Calculated formation energies of crystals that contain phosphorus

Below are 10 crystals that contain phosphorus. Their formation energies were calculated with PBEsol. The program was Quantum ESPRESSO. Note the difference between the columns. The mean atomic mass follows from the formula, not from the calculations.

```
crystal           structure  mean atomic mass (u)  formation energy (eV/atom)
LaScP                I4/mmm                 71.61                       −1.09
Li16TaNbP8O              R3                 24.03                       −0.82
Al6AsP5                  Cm                 32.64                       −0.55
GaB2PN2                  Cm                 25.06                       −0.39
VNiP           half-Heusler                 46.87                       −0.35
AlGa2BP4                 Cm                 37.64                       −0.32
Ga6Cu2As3PTe4          Fmm2                 81.97                       −0.26
GaIn5As3P3               Cm                 80.13                       −0.22
In3SbAsP                 Cm                 95.35                       −0.14
PC2N                 P222_1                 17.25                        0.81
```

PC2N has the highest formation energy, with 0.81 eV/atom. LaScP has the lowest, with −1.09 eV/atom. In this table the mean atomic mass and the formation energy show no clear relation.